The following 7 crystals of space group P4/mmm that contain nitrogen are listed with their net spin moment per atom, density of states near the Fermi level, Fermi velocity and degree of spin polarisation near the Fermi level, as calculated with PBEsol in the program FLEUR MaX-R8.1.

| crystal | net moment per atom (μB) | DOS within 0.2 eV of the Fermi level (states/eV per atom) | mean Fermi velocity (×10⁵ m/s) | degree of spin polarisation (%) |
|---|---|---|---|---|
| TaCrN2 | 0.574 | 0.43 | 6.4 | 1 |
| NbCrN2 | 0.564 | 0.45 | 6.0 | 0 |
| TaVN2 | 0.151 | 0.70 | 5.1 | 20 |
| CrWN2 | 0.490 | 0.64 | 4.5 | 7 |
| ZrRuN2 | 0.066 | 0.80 | 3.1 | 12 |
| HfRuN2 | 0.053 | 0.78 | 3.0 | 10 |
| LaVN2 | 0.415 | 1.02 | 2.1 | 77 |

As a rule, a larger net spin moment per atom goes with a lower density of states near the Fermi level, though the pattern is not strict. LaVN2 and HfRuN2 go against this tendency. The net spin moment per atom of LaVN2 is larger (0.415 μB against 0.053 μB), while its density of states near the Fermi level is higher: 1.02 states/eV per atom against 0.78 states/eV per atom. On average, the net spin moment per atom is 0.543 μB for the 3 crystals that contain chromium and 0.171 μB for the rest.